# Calculated outward shift of the neighbours and maximum shift of a host atom for point defects in crystals that contain nickel

The table lists outward shift of the neighbours and maximum shift of a host atom for 14 point defects in crystals that contain nickel, calculated at the MEAM level with LAMMPS 22 Jul 2025.

| crystal | crystal structure | defect | mean outward shift of neighbours (Å) | max. shift of a host atom (Å) |
|---|---|---|---|---|
| CoNi | R-3m | Co vacancy, cell of 31 atoms | -0.004 | 0.01 |
| MnCoNi6 | P4/mmm | Mn-on-Ni antisite (next to 4 Mn and 8 Ni), cell of 32 atoms | 0.012 | 0.01 |
| NiPd | C2/m | Pd-on-Ni antisite (next to 7 Ni and 5 Pd), cell of 24 atoms | 0.031 | 0.04 |
| NiCu2 | I4/mmm | Ni-on-Cu antisite, cell of 27 atoms | -0.005 | 0.01 |
| Al3Co2Ni | P-3m1 | Co-on-Al antisite (next to 6 Co and 2 Ni), cell of 36 atoms | 0.179 | 0.20 |
| Fe3Co2Ni | P4/mmm | Ni vacancy, cell of 23 atoms | -0.041 | 0.09 |
| Ni2Cu7 | P-31m | Ni-on-Cu antisite (next to 6 Cu and 6 Ni), cell of 27 atoms | -0.006 | 0.01 |
| TiAlNi2 | Heusler | Ni vacancy, cell of 31 atoms | -0.037 | 0.11 |
| Co5Ni4 | I4/mmm | Co vacancy (next to 8 Co and 4 Ni), cell of 26 atoms | -0.005 | 0.02 |
| Ni3Pd2 | I4/mmm | Ni vacancy (next to 4 Ni and 8 Pd), cell of 24 atoms | 0.002 | 0.05 |
| Ni2Pt | Immm | Pt-on-Ni antisite, cell of 27 atoms | 0.024 | 0.06 |
| NiCu7 | Fm-3m | Ni vacancy, cell of 31 atoms | 0.000 | 0.00 |
| Al2Ni | I4/mmm | Ni vacancy, cell of 26 atoms | -0.014 | 0.03 |
| MnFeCo3Ni3 | R-3m | Fe-on-Mn antisite, cell of 32 atoms | 0.009 | 0.02 |

The maximum shift of a host atom ranges from 0.00 Å for the Ni vacancy in NiCu7 to 0.20 Å for the Co-on-Al antisite in Al3Co2Ni. Knowing the outward shift of the neighbours of a crystal here says little about its maximum shift of a host atom. The 3 crystals that contain aluminium have a mean maximum shift of a host atom of 0.11 Å, the others one of 0.03 Å.